The table below lists the minimum direct gap and mean nearest-neighbour distance of 10 sheets that contain tellurium, all calculated with r2SCAN+D3(BJ) in VASP.

| crystal | form | minimum direct gap (eV) | mean nearest-neighbour distance (Å) |
|---|---|---|---|
| Al8Te2Se3S3 | 2 layers | 1.621 | 2.423 |
| WTeSe | 4 layers | 1.405 | 2.601 |
| Ga2TeSe | parallel, Se over a hollow | 1.360 | 2.496 |
| InSbTe2S | single layer | 0.950 | 2.846 |
| AsPTe3 | single layer | 0.857 | 2.639 |
| BiTeI | 4 layers | 0.777 | 3.117 |
| BiSbTe2Se | turned 180°, Te over Sb | 0.758 | 3.010 |
| Sb2Te3 | 3 layers | 0.486 | 3.029 |
| Sb4Te5Se | 3 layers | 0.440 | 2.995 |
| Sb4Te3Se3 | 3 layers | 0.294 | 2.912 |

As a rule, though not without exceptions, the crystals whose mean nearest-neighbour distance is larger are those whose minimum direct gap is smaller. Not every pair follows the trend. Compare BiTeI and Sb4Te3Se3: the mean nearest-neighbour distance is 3.117 Å for BiTeI and 2.912 Å for Sb4Te3Se3, while the minimum direct gap is 0.777 eV and 0.294 eV, so here the minimum direct gap is larger for the crystal whose mean nearest-neighbour distance is larger. Of all the crystals here, BiTeI has the largest mean nearest-neighbour distance (3.117 Å), while Al8Te2Se3S3 has the smallest (2.423 Å).